Table of maximum atomic spin moment, transverse speed of sound and Young's modulus for crystals of three elements

The following 6 crystals of three elements were calculated with PBEsol. The program was the unnamed code. The table shows their maximum atomic spin moment, transverse speed of sound and Young's modulus.

| crystal | max. spin moment of an atom (μB) | transverse speed of sound (km/s) | Young's modulus (GPa) |
|---|---|---|---|
| AlRuN2 (P-4m2) | 0.31 | 3.5 | 195 |
| AlCo2Ag (P4/mmm) | 1.11 | 2.9 | 180 |
| Al2NiPt5 (I4/mmm) | 0.31 | 2.6 | 277 |
| Mn2TeSe (C222) | 3.86 | 1.4 | 29 |
| Rb3Mo2Cl9 (P6_3/mmc) | 1.24 | 1.4 | 17 |
| Na3CrI6 (P-31c) | 2.95 | 1.1 | 13 |

The transverse speed of sound spans a range from 1.1 km/s for Na3CrI6 to 3.5 km/s for AlRuN2. The transverse speed of sound and the Young's modulus tend to rise together. Where the transverse speed of sound is higher, the Young's modulus is mostly higher too. AlRuN2 is an exception. Its transverse speed of sound is higher than that of Al2NiPt5 (3.5 km/s against 2.6 km/s). Yet its Young's modulus, 195 GPa, is lower than that of Al2NiPt5, 277 GPa. The mean transverse speed of sound is 3.0 km/s among the 3 crystals that contain aluminium. It is 1.3 km/s among all other entries.